### Bulk modulus, longitudinal speed of sound and Young's modulus computed for crystals of space group P6/mmm

Calculated quantities: bulk modulus, longitudinal speed of sound and Young's modulus. Set: 18 crystals of space group P6/mmm. Method: PBEsol. Program: unnamed code.

<table>
<tr><th>crystal</th><th>bulk modulus (GPa)</th><th>longitudinal speed of sound (km/s)</th><th>Young's modulus (GPa)</th></tr>
<tr><td>BaLi5</td><td>12.36</td><td>3.3</td><td>12.35</td></tr>
<tr><td>LaAg2</td><td>60.15</td><td>3.2</td><td>53.45</td></tr>
<tr><td>LaCu2</td><td>76.06</td><td>3.7</td><td>55.54</td></tr>
<tr><td>Sc</td><td>55.98</td><td>5.4</td><td>73.62</td></tr>
<tr><td>ThAg2</td><td>97.99</td><td>3.7</td><td>107.57</td></tr>
<tr><td>ThCo2H2</td><td>161.15</td><td>4.4</td><td>108.72</td></tr>
<tr><td>Ni3CuSn2</td><td>132.71</td><td>4.9</td><td>137.21</td></tr>
<tr><td>LaPd5</td><td>150.07</td><td>4.6</td><td>145.04</td></tr>
<tr><td>LaAg3B2</td><td>129.45</td><td>4.9</td><td>146.49</td></tr>
<tr><td>Cu3W4</td><td>270.07</td><td>4.7</td><td>182.58</td></tr>
<tr><td>SrGa2Ir3</td><td>167.99</td><td>4.6</td><td>206.59</td></tr>
<tr><td>IrSn</td><td>175.45</td><td>4.7</td><td>220.99</td></tr>
<tr><td>CdRe3Ge2</td><td>198.11</td><td>5.0</td><td>225.98</td></tr>
<tr><td>Al3Mo4</td><td>205.70</td><td>6.8</td><td>267.38</td></tr>
<tr><td>ThLaRu6B4</td><td>239.56</td><td>6.0</td><td>274.37</td></tr>
<tr><td>ThRu3B2</td><td>250.40</td><td>5.8</td><td>285.31</td></tr>
<tr><td>ZrNbB4</td><td>275.36</td><td>9.5</td><td>550.54</td></tr>
<tr><td>TiNbB4</td><td>284.00</td><td>10.3</td><td>585.37</td></tr>
</table>

Young's modulus ranges from 12.35 GPa for BaLi5 to 585.37 GPa for TiNbB4. The data show a tendency for a higher Young's modulus to go with a higher bulk modulus.

The tendency does not hold for LaAg3B2 compared with ThCo2H2. Although the Young's modulus of LaAg3B2 is higher (146.49 GPa against 108.72 GPa), its bulk modulus, 129.45 GPa, is lower than the 161.15 GPa of ThCo2H2. For the subset of 5 crystals that contain boron, the average Young's modulus is 368.42 GPa. The complementary subset averages 138.23 GPa.